# Table of volume per atom and band gap for crystals that contain silver

The table lists volume per atom and band gap for 8 crystals that contain silver, calculated with LDA in the unnamed plane-wave code. Measured band gaps are usually larger than those calculated with LDA.

<table>
<tr><th>crystal</th><th>structure</th><th>volume per atom (Å³)</th><th>band gap (eV)</th></tr>
<tr><td>YAgSb2</td><td>P4/nmm</td><td>22.8</td><td>0.00</td></tr>
<tr><td>CdAg</td><td>CsCl type</td><td>17.4</td><td>0.00</td></tr>
<tr><td>AgI</td><td>wurtzite</td><td>32.0</td><td>1.09</td></tr>
<tr><td>AgCl</td><td>rock salt</td><td>19.2</td><td>0.63</td></tr>
<tr><td>AgI</td><td>zinc blende</td><td>32.0</td><td>1.06</td></tr>
<tr><td>AgPt3</td><td>Cu3Au type</td><td>15.0</td><td>0.00</td></tr>
<tr><td>Cs2InAgCl6</td><td>Fm-3m</td><td>26.5</td><td>0.60</td></tr>
<tr><td>AgO</td><td>zinc blende</td><td>14.6</td><td>0.00</td></tr>
</table>

On the whole, the volume per atom is larger where the band gap is larger. Compared with YAgSb2, AgCl has the larger band gap (0.63 eV against 0.00 eV), yet its volume per atom of 19.2 Å³ is smaller than the 22.8 Å³ of YAgSb2.